# Comparing maximum atomic spin moment and gap between filled and empty levels among point defects in crystals that contain aluminium

We begin with a table of 7 point defects in crystals that contain aluminium. It shows the maximum atomic spin moment and gap between filled and empty levels of each crystal, calculated in GPAW 26.7.0 with WC. The geometry of each crystal was fixed in advance by a relaxation with r2SCAN.

| crystal | crystal structure | defect | max. spin moment of an atom (μB) | gap between filled and empty levels (eV) |
|---|---|---|---|---|
| Al4In2P5N | Cm | P-on-Al antisite (site 3 of 4), cell of 24 atoms | 0.00 | 0.00 |
| Al3GaAs2P2 | Pm | As vacancy (next to 4 Al), cell of 31 atoms | 0.05 | 0.00 |
| Al2Ga2InN5 | R3m | N vacancy (next to 3 Ga and 1 In), cell of 29 atoms | 0.07 | 0.00 |
| Al2CdS4 | I-4 | Zn-doped, cell of 35 atoms | 0.08 | 0.00 |
| Al2SiO5 | P-1 | Cd-doped, cell of 32 atoms | 0.23 | 0.03 |
| HfTiAl4O10 | Amm2 | 5% N | 0.24 | 0.10 |
| AlP | zinc blende | V-doped, cell of 54 atoms | 1.70 | 0.47 |

The table suggests a connection between gap between filled and empty levels and maximum atomic spin moment. Crystals with a larger gap between filled and empty levels usually show a larger maximum atomic spin moment as well.